## Films with (010) faces compared by band gap and mean nearest-neighbour distance

We calculated the band gap and mean nearest-neighbour distance of 6 films with (010) faces with LDA, using Quantum ESPRESSO, and collect the values below.

```
crystal         crystal structure                     film  band gap (eV)  mean nearest-neighbour distance (Å)
AlInCu2O4(010)               C2/m                    4.5 Å          0.473                               1.8246
Ga3AlN4(010)                   Cm                    6.3 Å          2.155                               1.8372
LaYO3(010)                 P2_1/m                    7.5 Å          2.905                               2.2029
Mn3SeS2(010)                 Immm                    9.8 Å          0.000                               2.3824
TiSi(010)                       –  10 Å, Ti at the surface          0.000                               2.6011
WMo4(010)                    Fmmm                    6.6 Å          0.000                               2.6369
```

- No crystal in the table exceeds the mean nearest-neighbour distance of WMo4(010), and none falls below that of AlInCu2O4(010).
- Crystals with a larger mean nearest-neighbour distance mostly have a smaller band gap.
- LaYO3(010) and AlInCu2O4(010) go against this tendency. LaYO3(010) has the larger mean nearest-neighbour distance (2.2029 Å against 1.8246 Å), yet its band gap, 2.905 eV, is larger than that of AlInCu2O4(010), 0.473 eV.
- AlInCu2O4(010) and Ga3AlN4(010) nearly match in mean nearest-neighbour distance (1.8246 Å and 1.8372 Å). In band gap they are clearly apart, with 0.473 eV for AlInCu2O4(010) and 2.155 eV for Ga3AlN4(010).